In this exercise we work with 10 crystals of space group P6_3/mmc that contain palladium, whose volume per atom and density were computed at the EAM level in LAMMPS. Unlike the other columns, the mean atomic mass comes from the chemical formula, not from the calculations.

| crystal | volume per atom (Å³) | density (g/cm³) | mean atomic mass (u) |
|---|---|---|---|
| Co2Pd | 12.652 | 9.812 | 74.76 |
| Cu3Pd | 12.755 | 9.668 | 74.26 |
| Ni2Pd | 12.860 | 9.633 | 74.60 |
| Fe2Pd | 13.084 | 9.227 | 72.70 |
| CoPd3 | 14.031 | 11.190 | 94.55 |
| NiPd3 | 14.083 | 11.141 | 94.49 |
| Pd | 14.774 | 11.961 | 106.42 |
| PdPt2 | 15.379 | 17.873 | 165.53 |
| TaPd3 | 15.705 | 13.222 | 125.05 |
| Ag3Pd | 16.455 | 10.849 | 107.51 |

Of all entries, Ag3Pd shows the largest volume per atom (16.455 Å³), while Co2Pd shows the smallest (12.652 Å³). As a rule, though not without exceptions, a larger volume per atom goes together with a higher mean atomic mass in this table. Against the tendency, Fe2Pd combines a larger volume per atom than Co2Pd (13.084 Å³ against 12.652 Å³) with a mean atomic mass that is lower (72.70 u against 74.76 u). Turning to Ag3Pd and PdPt2, we meet another exception. The volume per atom is larger for Ag3Pd (16.455 Å³) than for PdPt2 (15.379 Å³), yet the mean atomic mass of Ag3Pd is lower, at 107.51 u compared with 165.53 u for PdPt2.